This table brings together 9 crystals that contain manganese and reports their net spin moments per atom, which we compute with rSCAN in Quantum ESPRESSO. A prior relaxation with PBEsol supplies the crystal structures for these calculations. The mean atomic mass does not come from the calculations but follows directly from the formula.

| crystal | mean atomic mass (u) | net moment per atom (μB) |
|---|---|---|
| MnB2 (P6/mmm) | 25.52 | 0.000 |
| Li2Mn3CoO8 (R3m) | 26.12 | 0.429 |
| TiMnO3 (R-3) | 30.16 | 0.000 |
| Ti3MnS6 (R-3) | 39.09 | 0.336 |
| MnFe (CsCl type) | 55.39 | 2.316 |
| Mn2Fe3Co (P-3m1) | 56.06 | 2.759 |
| MnFe3Co2 (P-3m1) | 56.72 | 2.521 |
| MnCrCoRh (P4/nmm) | 67.19 | 1.818 |
| Mn2CoRh (Heusler) | 67.93 | 2.089 |

Of the crystals in the table, 3 contain iron. Their mean net spin moment per atom is 2.532 μB, against 0.779 μB for the remainder. The table shows a tendency for the net spin moment per atom to increase along with the mean atomic mass. Mn2CoRh and Mn2Fe3Co run against this trend: Mn2CoRh has the higher mean atomic mass (67.93 u against 56.06 u), yet its net spin moment per atom is smaller, 2.089 μB against 2.759 μB.